Calculated values of the ionisation energy, band gap and electron affinity are reported here for 14 films with (11-20) faces that contain nitrogen. All calculations were carried out in GPAW at the HSE06@PBE level. The structures used here had been relaxed beforehand with PBE.

| crystal | crystal structure | film | ionisation energy (eV) | band gap (eV) | electron affinity (eV) |
|---|---|---|---|---|---|
| Li4IN(11-20) | R-3m | 5.8 Å | 4.48 | 2.7 | 1.79 |
| BN(11-20) | wurtzite | 7.7 Å | 7.54 | 5.5 | 2.08 |
| AlBN2(11-20) | – | 7 Å, N at the surface | 5.83 | 3.7 | 2.17 |
| AlN(11-20) | wurtzite | 4.7 Å | 6.24 | 3.2 | 3.01 |
| GaAl3N4(11-20) | P3m1 | 6.3 Å | 6.72 | 3.7 | 3.04 |
| Al3B3SbN5(11-20) | – | 9 Å, Sb at the surface | 5.36 | 1.9 | 3.45 |
| GaAlN2(11-20) | P3m1 | 4.8 Å | 6.31 | 2.7 | 3.59 |
| Ga3AlN4(11-20) | P3m1 | 6.4 Å | 6.75 | 3.2 | 3.59 |
| Al2Ga2SbP2N(11-20) | – | 8 Å, N at the surface | 5.69 | 2.0 | 3.68 |
| ZnSiN2(11-20) | R-3m | 8.5 Å | 6.24 | 2.5 | 3.74 |
| Al2InN3(11-20) | P3m1 | 4.9 Å | 5.90 | 1.8 | 4.07 |
| InAlN2(11-20) | R3m | 10.0 Å | 5.99 | 1.8 | 4.17 |
| AlGaInN3(11-20) | P3m1 | 8.2 Å | 6.09 | 1.9 | 4.21 |
| AlGaIn2N4(11-20) | P3m1 | 5.1 Å | 6.04 | 1.5 | 4.50 |

For BN(11-20) a band gap of 5.5 eV was obtained, the largest in the set, and for AlGaIn2N4(11-20) one of 1.5 eV, the smallest. Crystals with a larger band gap tend to have a smaller electron affinity. An exception is found in GaAl3N4(11-20) and Li4IN(11-20): the band gap of GaAl3N4(11-20) is larger (3.7 eV against 2.7 eV), yet its electron affinity is larger (3.04 eV against 1.79 eV).